## Crystals with the rock-salt structure: density of states near the Fermi level and volume per atom

Below are the density of states near the Fermi level and volume per atom of 13 crystals with the rock-salt structure. None of these numbers are measured. They come from RPBE calculations done in GPAW 26.7.0.

| crystal | DOS within 0.2 eV of the Fermi level (states/eV per atom) | volume per atom (Å³) |
|---|---|---|
| AlSb | 0.6 | 24.4 |
| AlP | 0.3 | 16.6 |
| InAs | 0.6 | 24.3 |
| HfC | 0.1 | 12.8 |
| TiN | 0.4 | 9.8 |
| GaP | 0.6 | 17.7 |
| YAs | 0.1 | 25.3 |
| ZrN | 0.3 | 12.2 |
| SiC | 0.2 | 8.5 |
| LuBi | 0.1 | 31.3 |
| HfN | 0.3 | 12.0 |
| AlAs | 0.4 | 19.1 |
| VN | 0.9 | 9.0 |

The largest volume per atom in the table belongs to LuBi (31.3 Å³), and the smallest to SiC (8.5 Å³). In this table there is no clear relation between the volume per atom and the density of states near the Fermi level. The 4 crystals that contain nitrogen have a mean volume per atom of 10.8 Å³, while the rest average 20.0 Å³.